# Computed shear modulus and transverse speed of sound for crystals of three elements

Using r2SCAN in the unnamed code, we calculated the shear modulus and transverse speed of sound of 15 crystals of three elements, and the results are listed below.

```
crystal,structure,shear modulus (GPa),transverse speed of sound (km/s)
Si4SnC5,P3m1,163.25,6.21
Si3Sn3N8,Imm2,118.70,4.40
KTaO3,cubic perovskite,135.32,4.39
Ge3Sn3N8,Imm2,124.91,4.22
BaSnO3,cubic perovskite,102.66,3.79
TaAgO3,cubic perovskite,101.98,3.36
Li2ZrF6,P-31m,41.41,3.35
Mg3CdS4,P-43m,20.05,2.68
MgCdS2,P-4m2,18.93,2.33
MgCd3S4,P-43m,17.93,2.09
Ga2In5Sb7,R3m,23.44,2.05
Pb2SeS,P4/mmm,30.70,1.99
KLuTe2,R-3m,20.58,1.91
In2BiAs,P-4m2,20.84,1.80
InAu2Sn,P-6m2,22.69,1.40
```

Of all entries, Si4SnC5 has the highest shear modulus at 163.25 GPa, and MgCd3S4 has the lowest shear modulus at 17.93 GPa. A higher transverse speed of sound mostly comes with a higher shear modulus in this table, though not in every case. Counterexample: MgCd3S4, transverse speed of sound 2.09 km/s, shear modulus 17.93 GPa, against InAu2Sn, transverse speed of sound 1.40 km/s, shear modulus 22.69 GPa. The transverse speed of sound is higher for MgCd3S4, the shear modulus lower. Likewise, the transverse speed of sound of Mg3CdS4 (2.68 km/s) is higher than that of Pb2SeS (1.99 km/s), yet the shear modulus of Mg3CdS4 is lower, at 20.05 GPa against 30.70 GPa. A similar transverse speed of sound does not guarantee a similar shear modulus. For TaAgO3 the values are 3.36 km/s and 101.98 GPa, for Li2ZrF6 they are 3.35 km/s and 41.41 GPa. On average, the shear modulus is 106.44 GPa for the 5 crystals that contain tin, and 43.12 GPa for the others.